Here we summarize PBEsol calculations in the unnamed code of the maximum gap near the Fermi level, distance to the site's neighbours and substitution energy for 8 arsenic-doped crystals.

| crystal | crystal structure | defect | max. gap near the Fermi level (eV) | mean distance to neighbours (Å) | substitution energy (eV) |
|---|---|---|---|---|---|
| MgGeN2 | Pna2_1 | As-doped, cell of 32 atoms | 1.87 | 2.3698 | 2.73 |
| Nb2W2MoS10 | – | As-doped, sheet, cell of 30 atoms | 1.44 | 2.5928 | 2.22 |
| MnCN2 | R-3m | As-doped, cell of 32 atoms | 0.25 | 1.7268 | 3.21 |
| CdS | wurtzite | As-doped, cell of 48 atoms | 0.83 | 2.5653 | 2.51 |
| CaP | P-62m | As-doped, cell of 72 atoms | 0.25 | 2.4146 | 0.10 |
| CdGeP2 | I-42d | As-doped, cell of 32 atoms | 0.45 | 2.4076 | 1.34 |
| InP | wurtzite | As-doped, cell of 36 atoms | 0.58 | 2.6103 | 0.07 |
| Ca3SiO5 | R3m | As-doped, cell of 27 atoms | 2.72 | 2.2213 | 7.43 |

The distance to the site's neighbours is largest for As-doped InP, with 2.6103 Å, and smallest for As-doped MnCN2, with 1.7268 Å. In general, crystals with a larger distance to the site's neighbours have a lower substitution energy, although the relation is only approximate. Compare As-doped Nb2W2MoS10 and As-doped CaP. The distance to the site's neighbours is larger for As-doped Nb2W2MoS10 (2.5928 Å against 2.4146 Å), but the substitution energy of As-doped Nb2W2MoS10 is higher (2.22 eV against 0.10 eV), contrary to the trend.